What follows is a table of 8 films with (100) faces that contain oxygen. The ionisation energy and minimum direct gap in it were calculated at the HSE06 level with VASP. The crystal structures were relaxed beforehand with PBEsol, not with the method used for these values.

\begin{tabular}{lrrrr}
\hline
crystal & crystal structure & film & ionisation energy (eV) & minimum direct gap (eV) \\
\hline
Ca4P2O(100) & I4/mmm & 8.9 Å & 3.242 & 1.3 \\
MgZnO2(100) & Pmmn & 4.5 Å & 5.185 & 1.2 \\
ScInO3(100) & C2/m & 11.5 Å & 7.195 & 3.7 \\
AgIO4(100) & I-42m & 5.2 Å & 7.978 & 2.6 \\
HfTiO4(100) & I-4m2 & 3.9 Å & 8.276 & 5.7 \\
SnO2(100) & rutile & 4.8 Å & 9.213 & 3.5 \\
SiGeO4(100) & Cmmm & 12.1 Å & 9.342 & 4.7 \\
GeO2(100) & P4\_32\_12 & 5.0 Å & 9.731 & 5.4 \\
\hline
\end{tabular}

On the whole, ionisation energy and minimum direct gap rise together here. Where the ionisation energy is higher, the minimum direct gap is usually larger as well. Compare SiGeO4(100) with HfTiO4(100). Although SiGeO4(100) has the higher ionisation energy, 9.342 eV against 8.276 eV, its minimum direct gap of 4.7 eV is smaller than that of HfTiO4(100), 5.7 eV. If you sort by ionisation energy, GeO2(100) comes out on top with 9.731 eV and Ca4P2O(100) at the bottom with 3.242 eV.